A table of mean nearest-neighbour distance, minimum direct gap, ionisation energy and electron affinity for sheets that contain chlorine

This table gathers calculated values of mean nearest-neighbour distance, minimum direct gap, ionisation energy and electron affinity for 7 sheets that contain chlorine. The calculations used r2SCAN+D3(BJ) and were run in VASP 6.6.1.

```
crystal                     form  mean nearest-neighbour distance (Å)  minimum direct gap (eV)  ionisation energy (eV)  electron affinity (eV)
AlClO               single layer                                2.002                    7.223                    8.22                    1.26
BeCl2                   2 layers                                2.252                    6.962                    7.98                    1.44
ScCl3               single layer                                2.492                    4.354                    8.54                    4.19
CaMg2Cl6            single layer                                2.520                    6.200                    8.60                    2.40
ZnCdBr2Cl2          single layer                                2.556                    4.308                    7.57                    3.34
YCl3                    2 layers                                2.641                    5.399                    8.65                    3.27
CdCl2       parallel, Cl over Cl                                2.643                    4.511                    8.35                    3.84
```

AlClO shows the largest minimum direct gap in the table, at 7.223 eV, while ZnCdBr2Cl2 shows the smallest, at 4.308 eV. As a general tendency, the minimum direct gap is smaller in crystals whose electron affinity is larger. Compare ScCl3 and ZnCdBr2Cl2: the electron affinity is larger for ScCl3 (4.19 eV against 3.34 eV), while the minimum direct gap of ScCl3 is larger (4.354 eV against 4.308 eV).